The table lists the distance to the site's neighbours and change in volume per atom of 11 point defects in crystals that contain nitrogen, as calculated with PET-OMAD-S in UPET.

```
crystal,crystal structure,defect,mean distance to neighbours (Å),change in volume (%)
ZrTi2N3,P-3m1,11.1% Nb,2.2307,-0.5
Ti2AlN,P6_3/mmc,12.5% Ga,2.8813,-0.2
Al2PN,R3m,"Si-doped, cell of 28 atoms",2.3568,-0.1
MoN,WC type,"C-doped, cell of 36 atoms",2.1607,0.1
ZrTiN2,P4/mmm,6.25% O,2.3178,0.3
ScZr2InN4,R3m,"Cd-doped, cell of 32 atoms",2.3830,0.4
In8As5N3,I-4m2,"Se-doped, cell of 32 atoms",2.6944,0.4
TaNbN2,Pmm2,25% O,2.2384,0.7
Nb2Cr2CN,P4mm,"F-doped, cell of 24 atoms",2.2820,1.2
Sc3InN4,P2/c,16.7% Ca,2.3421,3.5
NbMoN2,Pmm2,25% Sb,2.3706,4.7
```

For these crystals, the distance to the site's neighbours shows no clear dependence on the change in volume per atom. The change in volume per atom ranges from -0.5 % for ZrTi2N3 with 11.1% Nb to 4.7 % for NbMoN2 with 25% Sb.